Computed mean nearest-neighbour distance and elastic constant C33 of crystals that contain sulfur

Stillinger-Weber calculations with LAMMPS 22 Jul 2025 were performed for 13 crystals that contain sulfur, and the resulting mean nearest-neighbour distance and elastic constant C33 are given in the table.

| crystal | mean nearest-neighbour distance (Å) | C33 (GPa) |
|---|---|---|
| Hg5Se2S3 (I-4m2) | 2.5674 | 82.52 |
| Hg2SeS (P-4m2) | 2.5663 | 80.33 |
| Cd3SeS2 (I-4m2) | 2.5475 | 100.43 |
| CdHg2S3 (I-4m2) | 2.5321 | 97.46 |
| Zn3Cd5Se7S (R3m) | 2.5164 | 98.85 |
| Zn2Hg2TeSe2S (R3m) | 2.5098 | 103.46 |
| Zn6Te4SeS (P3) | 2.4938 | 117.95 |
| ZnCd2SeS2 (P3m1) | 2.4821 | 124.12 |
| Zn3TeSeS (P3m1) | 2.4551 | 125.73 |
| Zn4TeSeS2 (P3m1) | 2.4161 | 131.64 |
| CdZnS2 (P3m1) | 2.3855 | 135.20 |
| Zn4HgSeS4 (R3m) | 2.3753 | 132.71 |
| Zn2CdS3 (P3m1) | 2.3638 | 131.94 |

The elastic constants C33 range from 80.33 GPa for Hg2SeS to 135.20 GPa for CdZnS2. A broad inverse correlation between mean nearest-neighbour distance and elastic constant C33 is observed, with a larger mean nearest-neighbour distance mostly going together with a lower elastic constant C33. An exception is provided by CdZnS2 and Zn2CdS3: CdZnS2 has the larger mean nearest-neighbour distance (2.3855 Å against 2.3638 Å), yet its elastic constant C33 is higher (135.20 GPa against 131.94 GPa). When the crystals are divided according to whether they contain zinc, mean elastic constants C33 of 122.40 GPa (for the 9 that do) and 90.19 GPa (for the others) are obtained.